## Table of density, mean nearest-neighbour distance and formation energy, crystals that contain niobium

Below are density, mean nearest-neighbour distance and formation energy of 9 crystals that contain niobium. The values come from PET-MAD-S 1.6 calculations run in UPET. Mean atomic mass is not a calculated result. It follows from the formula.

```json
[
  {"crystal": "NbBi (I4_1md)", "density (g/cm³)": 10.9, "mean atomic mass (u)": 150.9, "mean nearest-neighbour distance (Å)": 2.8725, "formation energy (eV/atom)": 0.18},
  {"crystal": "TaNbN (P3m1)", "density (g/cm³)": 11.8, "mean atomic mass (u)": 96.0, "mean nearest-neighbour distance (Å)": 2.1770, "formation energy (eV/atom)": -0.94},
  {"crystal": "NbMo5 (P4/mmm)", "density (g/cm³)": 9.8, "mean atomic mass (u)": 95.4, "mean nearest-neighbour distance (Å)": 2.7402, "formation energy (eV/atom)": -0.04},
  {"crystal": "MgNb6In (P-4m2)", "density (g/cm³)": 7.7, "mean atomic mass (u)": 87.1, "mean nearest-neighbour distance (Å)": 2.7251, "formation energy (eV/atom)": 0.10},
  {"crystal": "HfNbN2 (C2)", "density (g/cm³)": 11.0, "mean atomic mass (u)": 74.9, "mean nearest-neighbour distance (Å)": 2.1929, "formation energy (eV/atom)": -1.57},
  {"crystal": "NaLiNb2Se6 (R32)", "density (g/cm³)": 4.9, "mean atomic mass (u)": 69.0, "mean nearest-neighbour distance (Å)": 2.5779, "formation energy (eV/atom)": -0.83},
  {"crystal": "TaNb3N4 (Pmm2)", "density (g/cm³)": 9.8, "mean atomic mass (u)": 64.5, "mean nearest-neighbour distance (Å)": 2.2212, "formation energy (eV/atom)": -1.34},
  {"crystal": "HfNbVN3 (Imm2)", "density (g/cm³)": 9.6, "mean atomic mass (u)": 60.7, "mean nearest-neighbour distance (Å)": 2.1326, "formation energy (eV/atom)": -1.41},
  {"crystal": "Ti4NbRuC3N3 (Pm)", "density (g/cm³)": 6.3, "mean atomic mass (u)": 38.6, "mean nearest-neighbour distance (Å)": 2.1117, "formation energy (eV/atom)": -1.09}
]
```

The highest formation energy in the table belongs to NbBi (0.18 eV/atom), the lowest to HfNbN2 (-1.57 eV/atom). In most pairs of crystals, the one with the higher formation energy also has the larger mean nearest-neighbour distance.

An exception: Ti4NbRuC3N3 has a higher formation energy than HfNbN2 (-1.09 eV/atom, -1.57 eV/atom), while its mean nearest-neighbour distance of 2.1117 Å is smaller than the 2.1929 Å of HfNbN2. The 5 crystals that contain nitrogen have a mean formation energy of -1.27 eV/atom. The others average -0.15 eV/atom.